Net spin moment per atom and Fermi velocity for crystals that contain palladium

Below are net spin moment per atom and Fermi velocity for 9 crystals that contain palladium. The values were computed with r2SCAN, using VASP 6.6.1. Before these calculations, all structures had been relaxed with PBE.

| crystal | structure | net moment per atom (μB) | mean Fermi velocity (×10⁵ m/s) |
|---|---|---|---|
| Co2NiPd | Pmm2 | 1.22 | 2.9 |
| Co3Pd | R-3m | 1.52 | 3.4 |
| Ni3Pd | Fm-3m | 0.60 | 3.5 |
| CoNiPd2 | Pmm2 | 0.86 | 3.5 |
| Ni2PdPt | P4mm | 0.53 | 3.6 |
| NiPd | P4/nmm | 0.50 | 3.7 |
| Mn2PdPt | P4mm | 1.97 | 3.7 |
| CoCuPd | P3m1 | 0.74 | 3.8 |
| Co2PdPt | Cmmm | 1.21 | 3.8 |

Sorting by Fermi velocity gives no clear pattern in net spin moment per atom. The largest net spin moment per atom belongs to Mn2PdPt, at 1.97 μB. The smallest belongs to NiPd, at 0.50 μB.